Computed bulk modulus and minimum optical phonon frequency, crystals of space group Pm

For 13 crystals of space group Pm, the table shows bulk modulus and minimum optical phonon frequency. These are results of PBE+D3(BJ) calculations run in VASP.

```
crystal     bulk modulus (GPa)  min. optical phonon at Γ (cm⁻¹)
ScNbP2Cl2                   83                           150.63
TiPtSe2S2                   46                            96.19
PtSnSe2S2                   46                            91.70
PtSnSeS3                    44                            97.71
Zr3HfSe6S2                  37                            27.59
HfPtSe3S                    33                            71.46
HfSnSe2S2                   33                            50.98
Ga4Se3S                     32                            57.34
GaInS2                      32                            52.44
Al4Se3S                     31                            64.82
GaIn3S4                     31                            49.57
GaIn3Se4                    28                            41.39
GaIn3Te4                    25                            35.00
```

On the whole, the minimum optical phonon frequency is higher where the bulk modulus is higher. Zr3HfSe6S2 and Al4Se3S are an exception. The bulk modulus of Zr3HfSe6S2, 37 GPa, exceeds that of Al4Se3S, 31 GPa, yet the minimum optical phonon frequency of Zr3HfSe6S2 is lower: 27.59 cm⁻¹ against 64.82 cm⁻¹. Mean minimum optical phonon frequency: 47.15 cm⁻¹ for the 5 crystals that contain gallium, 81.38 cm⁻¹ for the rest. Not all of these crystals need be possible to make. Some of them exist only on paper, and calculations like these cannot tell which.